## How point defects in crystals that contain manganese compare: change in volume per atom and density of states near the Fermi level

Below are calculated change in volume per atom and density of states near the Fermi level for 14 point defects in crystals that contain manganese. The calculations used PBE and ran in VASP.

| crystal | crystal structure | defect | change in volume (%) | DOS within 0.4 eV of the Fermi level (states/eV per atom) |
|---|---|---|---|---|
| MnCu2SnS4 | I-42m | 25% Mg | 4.005 | 0.2 |
| MnPtSb | half-Heusler | Ge-doped, cell of 24 atoms | −1.763 | 0.3 |
| MnB2 | P6/mmm | Cl-doped, cell of 24 atoms | 11.786 | 0.4 |
| MnGa4 | Im-3m | Fe-doped, cell of 30 atoms | −0.288 | 0.4 |
| MnS2 | Pa-3 | 25% Fe | −1.409 | 0.4 |
| Mn2ZnSe4 | I4_1/amd | Cu-doped, cell of 28 atoms | −1.606 | 0.5 |
| MnNiCu2As2 | P2_1/m | 25% Sb | 2.719 | 0.5 |
| MnS | rock salt | Se-doped, cell of 32 atoms | 1.075 | 0.5 |
| CsMn2P2 | I4/mmm | Se-doped, cell of 25 atoms | 0.232 | 0.7 |
| MnTe2 | Pa-3 | 6.25% Bi | 1.372 | 0.7 |
| MnFe2Ni7Pd2 | Pm | 14.3% Al | 2.086 | 0.8 |
| MnFe2Co2Ni7 | Pmmm | 7.14% Cu | 0.630 | 0.9 |
| LaMnSi | P4/nmm | 12.5% In | 1.904 | 0.9 |
| Mn5Si3 | P6_3/mcm | 10% Co | −1.816 | 0.9 |

Does the change in volume per atom follow the density of states near the Fermi level here? Not in any clear way. The change in volume per atom ranges from −1.816 % for Mn5Si3 with 10% Co up to 11.786 % for Cl-doped MnB2.